Minimum optical phonon frequency and lattice parameter a for a set of crystals of space group Fm-3m that contain oxygen

Calculations with PBE in the unnamed plane-wave code have given us the minimum optical phonon frequency and lattice parameter a of 11 crystals of space group Fm-3m that contain oxygen, which are set out in the table below.

| crystal | min. optical phonon at Γ (cm⁻¹) | a (Å) |
|---|---|---|
| LiOsSi2O6 | -303.79 | 7.6423 |
| Ca2LiOsO6 | -194.24 | 7.7181 |
| K2TaAsO6 | 172.83 | 7.7789 |
| TaAlPb2O6 | 24.94 | 7.9166 |
| CaLaTa2O6 | -147.39 | 8.0953 |
| ZrTiPb2O6 | -131.23 | 8.1448 |
| Sr2HfSnO6 | -159.80 | 8.2526 |
| ZrNbPb2O6 | -102.21 | 8.2725 |
| ZrSnPb2O6 | -160.34 | 8.3044 |
| Ba2ZrNbO6 | 101.56 | 8.3462 |
| Sr2HfPbO6 | -184.13 | 8.4198 |

The largest lattice parameter a in the table belongs to Sr2HfPbO6 (8.4198 Å), and the smallest to LiOsSi2O6 (7.6423 Å). Knowing the lattice parameter a of a crystal in this table tells us little about its minimum optical phonon frequency. The 4 crystals that contain zirconium have a mean lattice parameter a of 8.2670 Å, against 7.9748 Å for the remaining ones. For the phonon frequencies collected here, a negative number marks an imaginary frequency. When one appears, the structure in this form is not a stable one.